Listed below are 6 sheets that contain molybdenum and their ionisation energy, electron affinity and band gap, each computed in GPAW with HSE06@PBE. The geometries were taken from an earlier relaxation with rVV10.

\begin{tabular}{lrrrr}
\hline
crystal & form & ionisation energy (eV) & electron affinity (eV) & band gap (eV) \\
\hline
WMoTe4 & 2 layers & 4.8 & 3.4 & 1.41 \\
WMoSe4 & single layer & 5.3 & 3.4 & 1.90 \\
MoSe2 & single layer & 5.5 & 3.5 & 1.98 \\
MoTe2 & 4 layers & 4.8 & 3.7 & 1.17 \\
W2MoS6 & single layer & 6.0 & 3.7 & 2.29 \\
MoS2 & 4 layers & 5.5 & 4.0 & 1.53 \\
\hline
\end{tabular}

In general, the band gap is larger where the ionisation energy is higher. A counterexample is MoS2, whose ionisation energy (5.5 eV) is higher than that of WMoSe4 (5.3 eV) but whose band gap (1.53 eV) is smaller than the value for WMoSe4 (1.90 eV).